The following table collects calculated lattice parameter c, lattice parameter b and volume per atom for 9 crystals of space group Pmmm that contain sulfur. We obtain them with LDA in CP2K 2026.2.

| crystal | c (Å) | b (Å) | volume per atom (Å³) |
|---|---|---|---|
| Sn3PbTeSe2S | 8.40 | 5.99 | 26.4 |
| Sn2Pb2TeSe2S | 8.46 | 6.03 | 26.9 |
| Ge3SnS4 | 7.65 | 5.41 | 19.7 |
| Pb4TeSe2S | 8.53 | 6.08 | 27.6 |
| Ge4TeSeS2 | 7.79 | 5.53 | 21.0 |
| Cd4TeSeS2 | 7.94 | 5.62 | 22.0 |
| Cd4TeSe2S | 8.04 | 5.68 | 22.5 |
| Sn4TeSe2S | 8.35 | 5.97 | 26.1 |
| SnPb3TeSe2S | 8.49 | 6.04 | 27.2 |

- If we rank the crystals by lattice parameter b, we get the same ranking as by lattice parameter c, without exception.
- Of all entries, Pb4TeSe2S has the largest lattice parameter c, at 8.53 Å, and Ge3SnS4 the smallest lattice parameter c, at 7.65 Å.
- The mean lattice parameter c is 8.47 Å among the 4 crystals that contain lead, compared with 7.95 Å among the others.